# Results for crystals of three elements: transverse speed of sound and mean nearest-neighbour distance

The table below lists the transverse speed of sound and mean nearest-neighbour distance of 8 crystals of three elements, as they were calculated with PBEsol in VASP.

```
crystal	transverse speed of sound (km/s)	mean nearest-neighbour distance (Å)
Y2SeS (P4/mmm)	2.7	2.79
HgCdSe2 (Pmn2_1)	1.5	2.64
ScGaCu2 (Heusler)	2.5	2.64
TiNbGe2 (Cmmm)	2.9	2.60
Sr3CaO4 (Pm-3m)	3.7	2.53
Be4Te3Se (P-4m2)	2.9	2.36
CaZnO2 (P4/mmm)	4.0	2.26
Sr2CuO3 (Immm)	3.3	2.12
```

- As a tendency, the transverse speed of sound decreased across the table as the mean nearest-neighbour distance increased.
- One exception was Y2SeS: its mean nearest-neighbour distance was larger than that of HgCdSe2 (2.79 Å against 2.64 Å), yet its transverse speed of sound, 2.7 km/s, was higher than the 1.5 km/s of HgCdSe2.
- Crystals that contain oxygen, of which there were 3, had a mean transverse speed of sound of 3.7 km/s, compared with 2.5 km/s for all others.
- The transverse speed of sound ranged from 1.5 km/s for HgCdSe2 to 4.0 km/s for CaZnO2.